For each of 15 point defects in crystals that contain oxygen, the gap between filled and empty levels and maximum shift of a host atom were calculated with PBEsol in VASP and entered in the table below.

\begin{tabular}{lrrrr}
\hline
crystal & crystal structure & defect & gap between filled and empty levels (eV) & max. shift of a host atom (Å) \\
\hline
BPO4 & I-4 & Li interstitial, cell of 31 atoms & 0.00 & 0.09 \\
BaTi2PbO6 & Pmm2 & H interstitial, cell of 31 atoms & 0.00 & 0.31 \\
Mg3ZnO4 & R-3m & Zn vacancy, cell of 31 atoms & 0.00 & 0.10 \\
BaLi2Ta2O7 & I4/mmm & Li vacancy, cell of 23 atoms & 0.00 & 0.11 \\
MgAlInO4 & Imma & Mg vacancy, cell of 27 atoms & 0.00 & 0.23 \\
ZrHf3O8 & P-42m & Hf vacancy (site 1 of 2), cell of 23 atoms & 0.13 & 0.27 \\
KLaO2 & R-3m & La interstitial, cell of 29 atoms & 0.13 & 0.99 \\
Mg2Ti3O8 & P6\_3mc & O vacancy (next to 1 Mg and 3 Ti), cell of 25 atoms & 0.76 & 0.14 \\
SrSb2O6 & P-31m & Sr interstitial, cell of 28 atoms & 1.16 & 0.38 \\
Sn2SO3 & R-3m & S-on-Sn antisite (6-fold site), cell of 24 atoms & 1.67 & 0.50 \\
HfSiO4 & Cmmm & O interstitial, cell of 25 atoms & 2.02 & 0.26 \\
MgZnO2 & R-3m & Mg-on-Zn antisite, cell of 28 atoms & 2.70 & 0.02 \\
SiGeSnO6 & P1 & O vacancy (site 5 of 6), cell of 26 atoms & 2.90 & 0.45 \\
Ba3Zr2HfO9 & Cmmm & Hf-on-Zr antisite, cell of 30 atoms & 3.26 & 0.02 \\
SiGeN2O & Cm & Kr interstitial, −2.25\% biaxial strain in the (100) plane, cell of 31 atoms & 3.58 & 0.36 \\
\hline
\end{tabular}

Dividing the table by whether the crystals contain magnesium gives a mean maximum shift of a host atom of 0.12 Å for the 4 that do and 0.34 Å for those that do not. The gap between filled and empty levels and the maximum shift of a host atom show no evident connection here.